**Table of net spin moments per atom for crystals that contain indium**

For 7 crystals that contain indium, I computed the net spin moments per atom with the unnamed code at the r2SCAN level, and the results are collected in the following table. All structures had first been relaxed using PBEsol. The mean atomic mass is fixed by the formula of each crystal and is therefore not a calculated result.

| crystal | structure | mean atomic mass (u) | net moment per atom (μB) |
|---|---|---|---|
| CrInO3 | Pnma | 43.0 | 0.600 |
| InFe3Co3Ir | Pmmm | 81.4 | 1.855 |
| InFe3Rh4 | Pmmm | 86.7 | 1.661 |
| InFe3Ir4 | Pmmm | 131.4 | 1.654 |
| Eu6ZnIn | P-6m2 | 136.5 | 5.735 |
| InFe4AuSe8 | F-43m | 83.4 | 0.576 |
| VInO3 | Pnma | 42.8 | 0.400 |

At 5.735 μB, the net spin moment per atom of Eu6ZnIn is the largest in the set. The smallest net spin moment per atom belongs to VInO3, with 0.400 μB. A higher mean atomic mass usually goes together with a larger net spin moment per atom in this table. InFe3Ir4 does not fit this tendency: its mean atomic mass is higher than that of InFe3Co3Ir (131.4 u against 81.4 u), yet its net spin moment per atom is smaller (1.654 μB against 1.855 μB).